# Lattice parameter a and lattice parameter b across crystals of space group Cmme that contain silicon

For this table we took 6 crystals of space group Cmme that contain silicon and ran PBEsol calculations in Quantum ESPRESSO to get their lattice parameter a and lattice parameter b. The mean atomic mass in the table was not a calculated result. It followed directly from the formula.

| crystal | a (Å) | b (Å) | mean atomic mass (u) |
|---|---|---|---|
| WMoSi4 | 4.5214 | 7.818 | 65.4 |
| TiWSi4 | 4.5135 | 7.959 | 57.3 |
| TaWSi4 | 4.5724 | 7.966 | 79.5 |
| NbWSi4 | 4.5698 | 7.984 | 64.8 |
| HfCoNiSi2 | 5.2269 | 9.614 | 70.5 |
| HfCoPtSi2 | 5.3663 | 9.902 | 97.7 |

Looking down the lattice parameter b column, HfCoPtSi2 came out on top with 9.902 Å, while WMoSi4 was at the other end with 7.818 Å. When we lined up lattice parameter b against lattice parameter a, the crystals with a larger lattice parameter b mostly had a larger lattice parameter a too, though not in every case. One exception was TiWSi4 against WMoSi4. TiWSi4 had the larger lattice parameter b (7.959 Å against 7.818 Å), yet its lattice parameter a was smaller, 4.5135 Å against 4.5214 Å.